# Results for elemental crystals: elastic constant C12, elastic constant C44 and shear modulus

This table holds calculated elastic constant C12, elastic constant C44 and shear modulus for 11 elemental crystals. The calculations were done in VASP 6.6.1 at the rev-vdW-DF2 level.

| crystal | structure | C12 (GPa) | C44 (GPa) | shear modulus (GPa) |
|---|---|---|---|---|
| Sn | diamond | 28.74 | 26.1 | 20.31 |
| Au | fcc | 149.66 | 31.3 | 20.98 |
| As | R-3m | 41.15 | 42.4 | 34.08 |
| Ag | fcc | 94.08 | 47.4 | 31.00 |
| Ti | fcc | 100.12 | 55.7 | 36.61 |
| Cu | fcc | 129.79 | 80.8 | 52.16 |
| Mn | bcc | 233.07 | 132.3 | 47.98 |
| W | bcc | 211.14 | 141.7 | 151.07 |
| Be | hcp | 29.93 | 165.5 | 152.66 |
| Ru | fcc | 243.68 | 248.1 | 187.83 |
| C | diamond | 130.67 | 558.8 | 517.23 |

In most cases, the crystals with a higher shear modulus are also those with a higher elastic constant C44. One exception is As. Its shear modulus is higher than that of Ag (34.08 GPa against 31.00 GPa), and still its elastic constant C44, at 42.4 GPa, is lower than that of Ag, at 47.4 GPa.